Calculated maximum atomic spin moment, lattice parameter c and band gap for crystals of space group R-3c that contain oxygen

The table lists maximum atomic spin moment, lattice parameter c and band gap for 10 crystals of space group R-3c that contain oxygen, calculated at the PBEsol level with the unnamed plane-wave code. The mean atomic mass needs no calculation of the crystal and is derived from the formula alone.

\begin{tabular}{lrrrr}
\hline
crystal & max. spin moment of an atom (μB) & c (Å) & mean atomic mass (u) & band gap (eV) \\
\hline
FeCO3 & 3.374 & 14.891 & 23 & 0.0 \\
LaMnO3 & 3.095 & 13.188 & 48 & 0.0 \\
FeBO3 & 3.736 & 14.412 & 23 & 0.0 \\
NiCO3 & 1.581 & 14.483 & 24 & 0.9 \\
CrBO3 & 2.407 & 14.169 & 22 & 1.4 \\
Gd2O3 & 6.774 & 15.089 & 72 & 3.1 \\
Mn2O3 & 1.681 & 13.506 & 32 & 0.0 \\
ScTiO3 & 0.539 & 12.862 & 28 & 0.0 \\
Fe2O3 & 0.854 & 13.188 & 32 & 0.0 \\
VBO3 & 1.552 & 14.383 & 22 & 0.0 \\
\hline
\end{tabular}

A larger lattice parameter c generally goes with a larger maximum atomic spin moment across these crystals. The tendency does not hold for VBO3 and LaMnO3. With a larger lattice parameter c (14.383 Å against 13.188 Å), VBO3 still has a smaller maximum atomic spin moment (1.552 μB against 3.095 μB). Another counterexample comes from NiCO3, whose lattice parameter c (14.483 Å) is larger than that of CrBO3 (14.169 Å). Its maximum atomic spin moment, however, is smaller, at 1.581 μB versus 2.407 μB for CrBO3. Gd2O3 has the largest lattice parameter c in the table (15.089 Å), and ScTiO3 has the smallest lattice parameter c (12.862 Å).